### Calculated band gap and mean nearest-neighbour distance of crystals of space group R-3m that contain chlorine

Calculations with PBE+D3(BJ) in GPAW provided the band gap and mean nearest-neighbour distance of 10 crystals of space group R-3m that contain chlorine, which are presented in the following table. It should be added that the mean atomic mass follows from the formula alone and is not an outcome of the calculations.

| crystal | mean atomic mass (u) | band gap (eV) | mean nearest-neighbour distance (Å) |
|---|---|---|---|
| MgCl2 | 31.7 | 5.6 | 2.501 |
| NiCl2 | 43.2 | 1.0 | 2.385 |
| CuCl2 | 44.8 | 0.0 | 2.425 |
| ZnCl2 | 45.4 | 4.2 | 2.464 |
| LiICl2 | 51.2 | 1.5 | 2.332 |
| BaCdCl2F2 | 59.8 | 3.1 | 2.478 |
| YCl | 62.2 | 0.0 | 2.755 |
| ZrCl | 63.3 | 0.0 | 2.618 |
| BaHgCl2F2 | 74.5 | 2.3 | 2.416 |
| Cd2I3Cl | 106.8 | 1.9 | 2.872 |

No clear relation between mean atomic mass and band gap is apparent in this table. CuCl2 and ZnCl2 have nearly the same mean atomic mass (44.8 u and 45.4 u), yet their band gap values differ clearly, at 0.0 eV against 4.2 eV.